Calculated volume per atom, density and formation energy for 12 crystals of three elements are tabulated here. Method: r2SCAN, program: the unnamed code. Mean atomic mass comes from the formula alone, not from the calculations.

| crystal | structure | volume per atom (Å³) | density (g/cm³) | mean atomic mass (u) | formation energy (eV/atom) |
|---|---|---|---|---|---|
| Ta6NbC7 | Immm | 11.1 | 13.46 | 90 | -0.74 |
| Hf6C5N | C2/m | 12.4 | 12.83 | 95 | -1.32 |
| ZrTa3Si2 | Fmm2 | 16.7 | 11.43 | 115 | -0.63 |
| HfGeN2 | P-6m2 | 12.6 | 9.22 | 70 | -0.37 |
| ScBiO3 | R-3c | 13.1 | 7.65 | 60 | -2.46 |
| Ta2Al5Cu | P4/mmm | 15.5 | 7.52 | 70 | -0.23 |
| TiNiGe | P-62m | 13.7 | 7.24 | 60 | -0.67 |
| V2SnC | P6_3/mmc | 13.5 | 7.16 | 58 | -0.41 |
| NbRuO4 | Cmmm | 11.3 | 6.33 | 43 | -2.04 |
| Nb2Al3Cu | P6_3/mmc | 15.1 | 6.06 | 55 | -0.49 |
| LiAgO | half-Heusler | 12.7 | 5.70 | 44 | -0.72 |
| Ga2Si3Ge | F222 | 16.8 | 4.87 | 49 | 0.34 |

The formation energy and the volume per atom tend to rise together, with some exceptions. Not every pair follows this. For HfGeN2 the formation energy is -0.37 eV/atom, for TiNiGe it is -0.67 eV/atom, yet the volume per atom of HfGeN2, at 12.6 Å³, is smaller than the 13.7 Å³ of TiNiGe. Ta6NbC7 against ScBiO3 breaks the tendency too. The formation energy of Ta6NbC7 is higher (-0.74 eV/atom vs. -2.46 eV/atom), but its volume per atom, 11.1 Å³, is smaller than the 13.1 Å³ of ScBiO3. Ga2Si3Ge has the highest formation energy (0.34 eV/atom), ScBiO3 the lowest (-2.46 eV/atom).